### Calculated change in volume per atom and distance to the site's neighbours for point defects in crystals that contain antimony

The table lists change in volume per atom and distance to the site's neighbours for 8 point defects in crystals that contain antimony. We compute every value with PBE, running VASP 6.6.1.

\begin{tabular}{lrrrr}
\hline
crystal & crystal structure & defect & change in volume (\%) & mean distance to neighbours (Å) \\
\hline
Al2Ga3Sb5 & I-4m2 & 20\% Bi & 2.0 & 2.756 \\
InSb & wurtzite & 5.56\% Te & 1.1 & 2.994 \\
AlSb & wurtzite & 12.5\% Ge & 0.8 & 2.766 \\
Ca3SbAs & Pmm2 & 5.56\% La, −1\% biaxial strain in the (001) plane & 0.2 & 3.329 \\
RuSb2 & Pnnm & 12.5\% Fe, −2.4\% biaxial strain in the (001) plane & 0.1 & 2.567 \\
Mo3Sb7 & Im-3m & 7.14\% As & -1.4 & 2.756 \\
NiSb3 & Im-3 & 25\% Fe & -1.5 & 2.536 \\
GaSb & zinc blende & 12.5\% Ge & -2.9 & 2.508 \\
\hline
\end{tabular}

Of all these crystals, GaSb with 12.5% Ge shows the smallest distance to the site's neighbours at 2.508 Å, while Ca3SbAs with 5.56% La reaches 3.329 Å, the largest distance to the site's neighbours here. The table shows a clear tendency. Crystals whose distance to the site's neighbours is larger mostly have a change in volume per atom that is larger too. Not every pair follows it. Ca3SbAs with 5.56% La has a distance to the site's neighbours of 3.329 Å and Al2Ga3Sb5 with 20% Bi one of 2.756 Å, but the change in volume per atom of Ca3SbAs with 5.56% La is 0.2 %, which is smaller than the 2.0 % of Al2Ga3Sb5 with 20% Bi. For AlSb with 12.5% Ge we find a distance to the site's neighbours of 2.766 Å and a change in volume per atom of 0.8 %. For Mo3Sb7 with 7.14% As the distance to the site's neighbours is about the same, 2.756 Å, but the change in volume per atom is clearly different, −1.4 %.